Using SevenNet 0.13.0 and SevenNet-0+D3(BJ), we calculated the elastic constant C44, formation energy and shear modulus of 18 crystals of space group P-6m2, and the table that follows lists them for each crystal.

| crystal | C44 (GPa) | formation energy (eV/atom) | shear modulus (GPa) |
|---|---|---|---|
| GaInS2 | 10 | −0.6405 | 17.16 |
| GaInBi2O6 | 61 | −1.5120 | 37.14 |
| GaInTe2 | 4 | −0.2861 | 8.59 |
| GaTlBi2O6 | 52 | −1.2734 | 29.99 |
| GaInSe2 | 8 | −0.5249 | 14.17 |
| CsCdCO3F | 14 | −1.7521 | 16.37 |
| Al2SeS | 5 | −0.7831 | 13.24 |
| MoTeSe | 8 | −0.5174 | 17.97 |
| AlGaIn2S6 | 32 | −0.7456 | 18.32 |
| Ga2SeS | 6 | −0.6444 | 13.40 |
| ScNbAs2 | 65 | −0.9681 | 31.70 |
| CrMoS4 | 17 | −0.8789 | 27.39 |
| Sc2GaInO6 | 72 | −2.6519 | 61.11 |
| AlGaBi2O6 | 92 | −1.8033 | 42.59 |
| AlGaIn2Se6 | 19 | −0.5133 | 7.08 |
| WMoTe2Se2 | 9 | −0.4265 | 18.55 |
| AlGaIn2O6 | 88 | −2.1067 | 70.95 |
| Ga2TeSe | 7 | −0.4262 | 11.92 |

On the whole, the shear modulus falls as the formation energy rises: where the formation energy is higher, the shear modulus is usually lower. Contrary to this tendency, WMoTe2Se2 has a higher formation energy than Al2SeS (−0.4265 eV/atom against −0.7831 eV/atom), while its shear modulus is higher (18.55 GPa against 13.24 GPa). Of all the crystals here, GaInTe2 has the highest formation energy (−0.2861 eV/atom), while Sc2GaInO6 has the lowest (−2.6519 eV/atom). For the 6 crystals in the table that contain oxygen, the formation energy averages −1.8499 eV/atom. The other crystals have a mean formation energy of −0.6129 eV/atom. Going down the group in AlGaIn2O6 −2.1067 eV/atom, AlGaIn2S6 −0.7456 eV/atom, AlGaIn2Se6 −0.5133 eV/atom, the formation energy increases from one member to the next.